We calculate the density of states near the Fermi level, mean nearest-neighbour distance and work function of 15 films with (001) faces with r2SCAN, using VASP 6.6.1, and collect the results in the table below.

| crystal | crystal structure | film | DOS within 0.2 eV of the Fermi level (states/eV per atom) | mean nearest-neighbour distance (Å) | work function (eV) |
|---|---|---|---|---|---|
| MoO2(001) | P4_2/mnm | 6.7 Å | 0.205 | 1.92 | 4.134 |
| Ti2N(001) | rutile | 4.5 Å | 0.962 | 1.96 | 3.446 |
| MoB(001) | Cmcm | 10.7 Å | 0.589 | 2.05 | 4.248 |
| GeC(001) | rock salt | 15.2 Å | 0.378 | 2.15 | 4.606 |
| NbC(001) | rock salt | 11.1 Å | 0.342 | 2.18 | 3.650 |
| TiSi2(001) | Cmcm | 7.1 Å | 0.421 | 2.45 | 4.518 |
| TiSi(001) | Pnma | 5.0 Å | 1.088 | 2.46 | 4.328 |
| Mg4Ni3(001) | C2/m | 10.7 Å | 0.665 | 2.46 | 3.330 |
| TaW3Si8(001) | C2/m | 4.0 Å | 0.783 | 2.51 | 4.505 |
| NiRuMo(001) | C2/m | 12.0 Å | 1.032 | 2.52 | 4.818 |
| TiCu2(001) | Cmcm | 8.7 Å | 0.619 | 2.55 | 4.609 |
| Pd(001) | Fd-3m | 4.8 Å | 1.764 | 2.59 | 4.878 |
| TiGe2(001) | Fddd | 8.7 Å | 0.824 | 2.61 | 4.165 |
| IrMo(001) | Pmma | 4.8 Å | 1.055 | 2.65 | 5.191 |
| Rh(001) | fcc | 13.2 Å | 1.391 | 2.66 | 5.081 |

In general, a higher density of states near the Fermi level goes with a larger mean nearest-neighbour distance in this table. Compare Ti2N(001) and TiSi2(001): the density of states near the Fermi level is 0.962 states/eV per atom for Ti2N(001) and 0.421 states/eV per atom for TiSi2(001), while the mean nearest-neighbour distance is 1.96 Å and 2.45 Å. So Ti2N(001) has the higher density of states near the Fermi level but a smaller mean nearest-neighbour distance. The density of states near the Fermi level is highest for Pd(001), at 1.764 states/eV per atom, and lowest for MoO2(001), at 0.205 states/eV per atom.